**Crystals with the rock-salt structure: calculated lattice parameter a and minimum direct gap**

The table below lists the lattice parameter a and minimum direct gap of 15 crystals with the rock-salt structure, calculated with revTPSS in VASP.

| crystal | a (Å) | minimum direct gap (eV) |
|---|---|---|
| RbF | 5.690 | 6.10 |
| CsF | 6.046 | 6.01 |
| NaCl | 5.657 | 5.38 |
| NaH | 4.786 | 5.22 |
| RbBr | 7.006 | 4.68 |
| MgO | 4.227 | 4.68 |
| NaBr | 5.992 | 4.47 |
| MgS | 5.211 | 4.00 |
| CaSe | 5.942 | 3.10 |
| SrS | 6.047 | 3.01 |
| MgSe | 5.479 | 2.87 |
| GaN | 4.236 | 2.57 |
| ZnO | 4.284 | 2.12 |
| PbTe | 6.489 | 0.82 |
| GeTe | 5.940 | 0.33 |

We find no systematic dependence of the minimum direct gap on the lattice parameter a among these crystals. The largest lattice parameter a in the table is that of RbBr, at 7.006 Å, whereas MgO, at 4.227 Å, has the smallest. Comparable values of the lattice parameter a (6.046 Å for CsF, 5.942 Å for CaSe) are accompanied by distinctly different values of the minimum direct gap (6.01 eV and 3.10 eV).